### The Young's modulus, refractive index at 193 nm and elastic constant C12 of crystals of space group I-42d

We report the calculated Young's modulus, refractive index at 193 nm and elastic constant C12 of 10 crystals of space group I-42d. All values come from r2SCAN runs in VASP 6.6.1.

| crystal | Young's modulus (GPa) | refractive index at 193 nm | C12 (GPa) |
|---|---|---|---|
| GaCuSe2 | 84 | 2.04 | 56 |
| CdGeP2 | 100 | 1.53 | 54 |
| MgGeP2 | 92 | 1.75 | 51 |
| InAgSe2 | 38 | 2.12 | 46 |
| MgSiP2 | 99 | 1.83 | 55 |
| MgPbP2 | 66 | 1.52 | 44 |
| CdSiAs2 | 89 | 1.43 | 50 |
| CuAsN2 | 192 | 2.24 | 139 |
| AgGaS2 | 56 | 2.57 | 60 |
| MgSiAs2 | 84 | 1.62 | 46 |

In most cases, the refractive index at 193 nm is higher where the elastic constant C12 is higher. CdGeP2 departs from this trend: its elastic constant C12 of 54 GPa exceeds the 46 GPa of InAgSe2, yet its refractive index at 193 nm of 1.53 is lower than the 2.12 of InAgSe2.

With 2.57, AgGaS2 shows the highest refractive index at 193 nm. CdSiAs2 shows the lowest, with 1.43. For the 4 crystals that contain phosphorus, the refractive index at 193 nm averages 1.66, compared with 2.00 for the rest.